**Minimum direct gap, width of the top valence band and shortest interatomic distance of crystals that contain barium**

For 6 crystals that contain barium I give here the minimum direct gap, width of the top valence band and shortest interatomic distance. The values come from my own calculations with PBE, run in the unnamed plane-wave code. Of the quantities listed, only the mean atomic mass is not a calculated value, because it is given by the formula.

| crystal | structure | minimum direct gap (eV) | top valence band width (eV) | mean atomic mass (u) | shortest distance (Å) |
|---|---|---|---|---|---|
| BaTe | rock salt | 2.0 | 1.01 | 132.47 | 3.532 |
| BaS | zinc blende | 3.4 | 0.67 | 84.70 | 3.046 |
| BaAg2GeS4 | I-42m | 1.2 | 1.29 | 69.24 | 2.245 |
| BaZrO3 | cubic perovskite | 3.4 | 0.87 | 55.31 | 2.114 |
| BaTiO3 | cubic perovskite | 1.9 | 0.95 | 46.64 | 2.010 |
| BaTiO3 | Amm2 | 2.9 | 1.22 | 46.64 | 1.845 |

Of the crystals listed, BaTe has the largest shortest interatomic distance, 3.532 Å, and BaTiO3 (Amm2) the smallest, 1.845 Å. On the whole, the shortest interatomic distance is larger where the mean atomic mass is higher. Taking only the 3 crystals that contain oxygen, I get a mean shortest interatomic distance of 1.990 Å. For the rest the mean is 2.941 Å.